The table lists 9 crystals of three elements together with their effective electron mass, minimum optical phonon frequency, formation energy and maximum zone-centre phonon frequency without LO shift, calculated with PBE+D3(BJ) in the unnamed plane-wave code.

```json
[
  {"crystal": "AlB3N4", "structure": "Imm2", "electron mass (mₑ)": 0.68, "min. optical phonon at Γ (cm⁻¹)": -213.7, "formation energy (eV/atom)": -0.8271, "max. phonon at Γ, no LO shift (cm⁻¹)": 1522.98},
  {"crystal": "GePbF8", "structure": "C2/m", "electron mass (mₑ)": 0.90, "min. optical phonon at Γ (cm⁻¹)": -277.5, "formation energy (eV/atom)": -2.0375, "max. phonon at Γ, no LO shift (cm⁻¹)": 742.29},
  {"crystal": "ZnSnO2", "structure": "P4/nmm", "electron mass (mₑ)": 0.37, "min. optical phonon at Γ (cm⁻¹)": 15.2, "formation energy (eV/atom)": -1.1901, "max. phonon at Γ, no LO shift (cm⁻¹)": 526.33},
  {"crystal": "Sn3SeS5", "structure": "P3m1", "electron mass (mₑ)": 0.37, "min. optical phonon at Γ (cm⁻¹)": 24.1, "formation energy (eV/atom)": -0.5094, "max. phonon at Γ, no LO shift (cm⁻¹)": 344.26},
  {"crystal": "Sn3Se2S4", "structure": "P-3m1", "electron mass (mₑ)": 0.35, "min. optical phonon at Γ (cm⁻¹)": 23.1, "formation energy (eV/atom)": -0.4778, "max. phonon at Γ, no LO shift (cm⁻¹)": 337.62},
  {"crystal": "GaInS2", "structure": "P-6m2", "electron mass (mₑ)": 0.16, "min. optical phonon at Γ (cm⁻¹)": 21.2, "formation energy (eV/atom)": -0.6416, "max. phonon at Γ, no LO shift (cm⁻¹)": 331.37},
  {"crystal": "WTeSe", "structure": "P6_3mc", "electron mass (mₑ)": 0.42, "min. optical phonon at Γ (cm⁻¹)": 27.5, "formation energy (eV/atom)": -0.2906, "max. phonon at Γ, no LO shift (cm⁻¹)": 279.69},
  {"crystal": "In8Se5S3", "structure": "P3m1", "electron mass (mₑ)": 0.09, "min. optical phonon at Γ (cm⁻¹)": 13.1, "formation energy (eV/atom)": -0.5176, "max. phonon at Γ, no LO shift (cm⁻¹)": 267.77},
  {"crystal": "In4Se3S", "structure": "P3m1", "electron mass (mₑ)": 0.09, "min. optical phonon at Γ (cm⁻¹)": 18.0, "formation energy (eV/atom)": -0.5025, "max. phonon at Γ, no LO shift (cm⁻¹)": 258.66}
]
```

The formation energy and the minimum optical phonon frequency tend to rise together across the table. The tendency does not hold for AlB3N4 and ZnSnO2. With a formation energy of −0.8271 eV/atom, AlB3N4 exceeds ZnSnO2 (−1.1901 eV/atom), but the minimum optical phonon frequency of AlB3N4, −213.7 cm⁻¹, is lower than that of ZnSnO2, 15.2 cm⁻¹. With respect to the formation energy, the extremes are WTeSe at −0.2906 eV/atom and GePbF8 at −2.0375 eV/atom. Averaged over the 5 crystals that contain selenium, the formation energy is −0.4596 eV/atom, compared with −1.1741 eV/atom for the others. Imaginary phonon frequencies are listed as negative values in the table. Where such a value occurs, the structure is unstable in this form.